This table covers 6 crystals with the zinc-blende structure. Its columns hold the minimum direct gap, effective hole mass, effective electron mass and mean nearest-neighbour distance, which we obtain from revTPSS calculations in VASP.

| crystal | minimum direct gap (eV) | hole mass (mₑ) | electron mass (mₑ) | mean nearest-neighbour distance (Å) |
|---|---|---|---|---|
| CuI | 1.4 | 0.43 | 0.2 | 2.595 |
| GaP | 2.0 | 0.21 | 0.3 | 2.362 |
| SiC | 4.4 | 0.49 | 0.3 | 1.887 |
| CuBr | 0.6 | 0.50 | 0.1 | 2.455 |
| CdTe | 0.9 | 0.18 | 0.1 | 2.838 |
| CdS | 1.2 | 0.31 | 0.1 | 2.557 |

Of all entries, CdTe shows the largest mean nearest-neighbour distance (2.838 Å), while SiC shows the smallest mean nearest-neighbour distance (1.887 Å). Crystals with a larger mean nearest-neighbour distance mostly have a smaller effective electron mass. Compare CuI and CuBr. The mean nearest-neighbour distance of CuI is larger, 2.595 Å against 2.455 Å, but its effective electron mass is larger: 0.2 mₑ against 0.1 mₑ.